The table below has 10 point defects in crystals that contain tantalum in it. The columns are change in volume per atom, maximum atomic spin moment, distance to the site's neighbours and gap between filled and empty levels. None of it is measured. It all comes from PBEsol runs in VASP.

```
crystal    crystal structure                      defect  change in volume (%)  max. spin moment of an atom (μB)  mean distance to neighbours (Å)  gap between filled and empty levels (eV)
Cs3TaO8                I-42m  Cl-doped, cell of 24 atoms                10.568                              0.41                             2.44                                      0.43
Y2TaNbO8                  C2                     6.25% P                 6.404                              0.31                             2.40                                      0.42
Sc2TaNbO8                 P2  Hf-doped, cell of 24 atoms                 0.654                              0.30                             2.08                                      0.00
Li7TaO6                   R3                     8.33% N                 1.316                              0.50                             2.06                                      0.39
LaYTa2O8                  P2   W-doped, cell of 24 atoms                −0.250                              0.67                             2.01                                      0.07
ScTa2AlO8               Imm2   W-doped, cell of 36 atoms                −0.375                              0.72                             1.98                                      0.24
LiTaO3                   R3c                      25% Ga                −0.797                              0.47                             1.97                                      0.00
YTaO4                   P2/c                     6.25% N                 0.635                              0.47                             1.93                                      0.43
LuYTa2O8                  C2  Mo-doped, cell of 24 atoms                −0.227                              0.75                             1.88                                      0.22
TaAlO4                  Cmmm  Si-doped, cell of 24 atoms                −1.835                              0.30                             1.81                                      0.00
```

Put the change in volume per atom next to the gap between filled and empty levels. Mostly, when one goes up, so does the other. But look at Hf-doped Sc2TaNbO8 and W-doped ScTa2AlO8. Hf-doped Sc2TaNbO8 has the larger change in volume per atom, 0.654 % against −0.375 %. Yet its gap between filled and empty levels is smaller: 0.00 eV against 0.24 eV.